## Table of electron affinity and minimum direct gap for films with (001) faces

Calculations with HSE06 in VASP give the electron affinity and minimum direct gap for each of the 6 films with (001) faces in the table. The crystal structures were relaxed beforehand with PBEsol.

| crystal | crystal structure | film | electron affinity (eV) | minimum direct gap (eV) |
|---|---|---|---|---|
| TiGe2O6(001) | C2/c | 7.9 Å | 7.17 | 0.48 |
| SiGe2Cl(001) | – | 10 Å, H-capped, Cl at the surface | 4.80 | 1.47 |
| Si(001) | diamond | 6.8 Å, H-capped | 3.34 | 2.41 |
| LiAlO2(001) | P4_12_12 | 4.7 Å | 2.16 | 5.03 |
| NaAsClF5(001) | – | 8 Å, Cl at the surface | 3.91 | 5.45 |
| NaBH4(001) | P4_2/nmc | 11.6 Å | 0.78 | 6.92 |

Crystals with a larger electron affinity tend to have a smaller minimum direct gap, though not without exception. The trend does not hold for NaAsClF5(001) and Si(001). Although NaAsClF5(001) has the larger electron affinity, 3.91 eV compared with 3.34 eV, its minimum direct gap of 5.45 eV is larger than that of Si(001), 2.41 eV. No crystal in the table has an electron affinity above that of TiGe2O6(001), which is 7.17 eV, and none has one below that of NaBH4(001), which is 0.78 eV.